Calculated density, longitudinal speed of sound and shear modulus of crystals that contain caesium

Calculated density, longitudinal speed of sound and shear modulus are given for 9 crystals that contain caesium. The calculations used PBEsol and were run in the unnamed code. These calculations do not establish whether all of these crystals can be made. Some exist only on paper.

| crystal | density (g/cm³) | longitudinal speed of sound (km/s) | shear modulus (GPa) |
|---|---|---|---|
| CsRbK2Nb4O12 (I4/mmm) | 5.5 | 7.94 | 119 |
| Cs2Sn2O3 (R-3m) | 5.1 | 3.09 | 18 |
| CsK3Tl4O4 (P1) | 6.4 | 2.40 | 12 |
| Cs4BrCl3 (Im-3m) | 4.3 | 2.72 | 10 |
| Cs4Ag3AuO4 (Fmm2) | 5.9 | 2.51 | 9 |
| Cs3RbH4 (Pm-3m) | 3.4 | 2.47 | 8 |
| Cs3RbPb4Br12 (Pm) | 5.2 | 2.19 | 7 |
| Cs3KI2Cl2 (I4/mmm) | 3.4 | 2.38 | 5 |
| CsAg2ICl2 (P2_1/m) | 4.8 | 1.84 | 4 |

There is a tendency for the longitudinal speed of sound to be higher in crystals whose shear modulus is higher, with some exceptions. CsK3Tl4O4 and Cs4Ag3AuO4 do not follow this tendency. CsK3Tl4O4 has the higher shear modulus (12 GPa against 9 GPa), but its longitudinal speed of sound (2.40 km/s) is lower than that of Cs4Ag3AuO4 (2.51 km/s). The mean longitudinal speed of sound is 4.24 km/s over the 3 crystals that contain potassium and 2.47 km/s over all other entries.